Calculated values of surface energy, ionisation energy and minimum direct gap for films with (11-20) faces

The following table contains calculated surface energy, ionisation energy and minimum direct gap for 10 films with (11-20) faces. The calculations were done with PBEsol in the unnamed plane-wave code.

```json
[
  {"crystal": "Mg2ZnO3(11-20)", "crystal structure": "P-3m1", "film": "4.5 Å", "surface energy (J/m²)": 2.166, "ionisation energy (eV)": 4.3, "minimum direct gap (eV)": 0.534},
  {"crystal": "ZnTe(11-20)", "crystal structure": "P6_422", "film": "7.1 Å", "surface energy (J/m²)": 0.359, "ionisation energy (eV)": 4.7, "minimum direct gap (eV)": 0.594},
  {"crystal": "Pb3TeSeS(11-20)", "crystal structure": "P3m1", "film": "6.5 Å", "surface energy (J/m²)": 0.490, "ionisation energy (eV)": 4.6, "minimum direct gap (eV)": 0.797},
  {"crystal": "AlGaIn2Sb4(11-20)", "crystal structure": "P3m1", "film": "8.9 Å", "surface energy (J/m²)": 0.405, "ionisation energy (eV)": 4.9, "minimum direct gap (eV)": 1.188},
  {"crystal": "GaInAs2(11-20)", "crystal structure": "P3m1", "film": "8.3 Å", "surface energy (J/m²)": 0.472, "ionisation energy (eV)": 5.2, "minimum direct gap (eV)": 1.254},
  {"crystal": "ZnCdSe2(11-20)", "crystal structure": "R3m", "film": "10.3 Å", "surface energy (J/m²)": 0.332, "ionisation energy (eV)": 5.7, "minimum direct gap (eV)": 1.437},
  {"crystal": "ZnSe(11-20)", "crystal structure": "wurtzite", "film": "8.0 Å", "surface energy (J/m²)": 0.361, "ionisation energy (eV)": 5.9, "minimum direct gap (eV)": 2.164},
  {"crystal": "Zn4TeSe2S(11-20)", "crystal structure": "P3m1", "film": "6.0 Å", "surface energy (J/m²)": 0.333, "ionisation energy (eV)": 5.7, "minimum direct gap (eV)": 2.215},
  {"crystal": "MgZn4SeS4(11-20)", "crystal structure": "R3m", "film": "5.8 Å", "surface energy (J/m²)": 0.536, "ionisation energy (eV)": 5.9, "minimum direct gap (eV)": 2.438},
  {"crystal": "Li2HCl(11-20)", "crystal structure": "R-3m", "film": "11.6 Å", "surface energy (J/m²)": 0.322, "ionisation energy (eV)": 5.4, "minimum direct gap (eV)": 3.588}
]
```

I find a mean ionisation energy of 5.6 eV for the 5 crystals that contain selenium, and 4.9 eV for the rest. In general, the ionisation energy is higher where the minimum direct gap is larger, though not in every case. The tendency does not hold for Li2HCl(11-20) and ZnSe(11-20). The minimum direct gap of Li2HCl(11-20) is larger (3.588 eV, against 2.164 eV for ZnSe(11-20)). Its ionisation energy is lower (5.4 eV, against 5.9 eV).